Each row of the table below is one of 8 crystals of space group C2/m that contain oxygen. The columns give the band gap and formation energy, which we calculated with AM05 in SIESTA 5.4.2.

```
crystal    band gap (eV)  formation energy (eV/atom)
AgAsO2               1.8                     -0.5966
Hf5P5O2              0.0                     -1.5934
Hf5C5O2              0.0                     -1.3186
TiTa2NbO8            0.0                     -2.8274
AgSbO2               1.5                     -0.7117
Y2Hf2O7              4.5                     -3.5652
AgBiO2               1.0                     -0.6895
Hf5As5O2             0.0                     -1.4061
```

In this set of crystals, the band gap told us little about the formation energy. We saw no clear pattern between them. We then looked at a series in which one element moved down its group while the rest stayed the same: AgAsO2 1.8 eV, AgSbO2 1.5 eV, AgBiO2 1.0 eV. Here the band gap fell each time.